The table below lists the density of states near the Fermi level, maximum shift of a host atom, defect formation energy and outward shift of the neighbours of 9 scandium vacancies, calculated with PBE in VASP 6.6.1.

| crystal | crystal structure | defect | DOS within 0.4 eV of the Fermi level (states/eV per atom) | max. shift of a host atom (Å) | defect formation energy (eV) | mean outward shift of neighbours (Å) |
|---|---|---|---|---|---|---|
| LaScH4 | R-3m | Sc vacancy, cell of 23 atoms | 0.27 | 0.3 | 3.3 | 0.3 |
| Sc2CO | P-6m2 | Sc vacancy (next to 2 C and 3 O), cell of 31 atoms | 0.32 | 0.2 | 5.2 | 0.2 |
| Sc2PBr3 | P4/mmm | Sc vacancy, cell of 23 atoms | 0.39 | 0.1 | 3.4 | 0.1 |
| Sc2In | P6_3/mmc | Sc vacancy (11-fold site), cell of 35 atoms | 1.10 | 0.1 | 1.3 | -0.1 |
| ScTaN2 | P6_3/mmc | Sc vacancy, cell of 31 atoms | 0.23 | 0.1 | 4.6 | 0.1 |
| ScAu3 | P6_3/mmc | Sc vacancy, cell of 23 atoms | 0.51 | 0.1 | 2.9 | 0.0 |
| ScNi2Si2 | I4/mmm | Sc vacancy, cell of 24 atoms | 0.67 | 0.1 | 4.0 | 0.0 |
| ScPt3 | Cu3Au type | Sc vacancy, cell of 31 atoms | 0.74 | 0.0 | 0.9 | 0.0 |
| ScP | rock salt | Sc vacancy, cell of 31 atoms | 0.25 | 0.0 | 6.1 | 0.0 |

The data suggest an inverse tendency: where the density of states near the Fermi level is higher, the defect formation energy is usually lower. The Sc vacancy in ScNi2Si2 and the Sc vacancy in LaScH4 go against this tendency. The Sc vacancy in ScNi2Si2 has the higher density of states near the Fermi level of the two (0.67 states/eV per atom against 0.27 states/eV per atom). Yet its defect formation energy is higher: 4.0 eV against 3.3 eV. Among the crystals in the table, the Sc vacancy in Sc2In has the highest density of states near the Fermi level, at 1.10 states/eV per atom, and the Sc vacancy in ScTaN2 has the lowest density of states near the Fermi level, at 0.23 states/eV per atom.

Defect energies are given for neutral defects, taking the pure elements as the source and sink of exchanged atoms.